**A table of elastic constant C13, minimum optical phonon frequency, elastic constant C33 and bulk modulus for crystals that contain platinum**

We calculated the elastic constant C13, minimum optical phonon frequency, elastic constant C33 and bulk modulus of 7 crystals that contain platinum with SevenNet-0, using SevenNet, and list them in the table.

```
crystal     structure  C13 (GPa)  min. optical phonon at Γ (cm⁻¹)  C33 (GPa)  bulk modulus (GPa)
Hf2NiPtGe2        R3m     118.91                            53.65      177.7                 140
MgCdPt4           P-6     138.03                            54.48      234.1                 157
Al4AgPtRu2       R-3m     141.47                            22.92      229.4                 171
Fe2Co3Pt3       P-4m2     157.61                            53.05      240.1                 188
FeNi3Pd3Pt      P-4m2     162.51                            78.77      222.4                 189
CoCuPtRu         P4mm     190.47                            74.64      257.0                 221
HfCoPtSi2       I-4m2     192.93                            80.21      322.7                 218
```

The highest minimum optical phonon frequency belongs to HfCoPtSi2 (80.21 cm⁻¹) and the lowest to Al4AgPtRu2 (22.92 cm⁻¹). On the whole, the elastic constant C13 is higher where the minimum optical phonon frequency is higher, although the rule is not strict.

One exception is Hf2NiPtGe2, which has a higher minimum optical phonon frequency than Al4AgPtRu2 (53.65 cm⁻¹ against 22.92 cm⁻¹) but a lower elastic constant C13 (118.91 GPa against 141.47 GPa). For Hf2NiPtGe2 and Fe2Co3Pt3, the minimum optical phonon frequencies nearly agree at 53.65 cm⁻¹ and 53.05 cm⁻¹, while the elastic constants C13, 118.91 GPa and 157.61 GPa, are clearly apart.

Calculations like these cannot confirm that every one of these crystals is obtainable, and a number of them exist only on paper.